Point defects in crystals that contain oxygen compared by maximum atomic spin moment and maximum gap near the Fermi level

The table lists maximum atomic spin moment and maximum gap near the Fermi level for 10 point defects in crystals that contain oxygen. All values were calculated with BEEF-vdW in VASP 6.6.1. The structures were relaxed beforehand with HSE06.

```
crystal,crystal structure,defect,max. spin moment of an atom (μB),max. gap near the Fermi level (eV)
Y2O3,Ia-3,"H-doped, cell of 40 atoms",0.138,3.4
HfO2,Pca2_1,6.25% H,0.191,3.2
AlWO4,C2/m,"Br-doped, cell of 36 atoms",0.285,0.8
Li2O,Pnma,"As-doped, cell of 48 atoms",0.323,3.6
SrZrO3,Pnma,4.17% P,0.327,1.6
Sr2Hf3O8,C2/m,"P-doped, cell of 26 atoms",0.335,2.0
CaGe2O5,Pbam,"P-doped, cell of 32 atoms",0.364,0.7
Si2N2O,Cmc2_1,"middle pair of Nb dopants, cell of 40 atoms",0.735,2.6
SnO2,P4_2/mnm,"Ru-doped, cell of 24 atoms",1.444,0.5
LiLa2FeO6,R-3,16.7% S,2.382,0.5
```

LiLa2FeO6 with 16.7% S has the largest maximum atomic spin moment in the table: 2.382 μB. H-doped Y2O3 has the smallest: 0.138 μB. The maximum atomic spin moment and the maximum gap near the Fermi level tend to move in opposite directions. Crystals with a larger maximum atomic spin moment mostly have a smaller maximum gap near the Fermi level. Compare Si2N2O (middle pair of Nb dopants) with Br-doped AlWO4. The maximum atomic spin moment of Si2N2O (middle pair of Nb dopants) is larger, at 0.735 μB against 0.285 μB. The maximum gap near the Fermi level of Si2N2O (middle pair of Nb dopants) is larger, at 2.6 eV against 0.8 eV. This breaks the trend. Another departure involves As-doped Li2O and HfO2 with 6.25% H. With 0.323 μB, As-doped Li2O exceeds the 0.191 μB of HfO2 with 6.25% H in maximum atomic spin moment. The maximum gap near the Fermi level of As-doped Li2O still does not follow. At 3.6 eV, it is larger than the 3.2 eV of HfO2 with 6.25% H. Compare As-doped Li2O and SrZrO3 with 4.17% P. Their maximum atomic spin moments are 0.323 μB and 0.327 μB, nearly equal. Their maximum gaps near the Fermi level are 3.6 eV and 1.6 eV, clearly apart.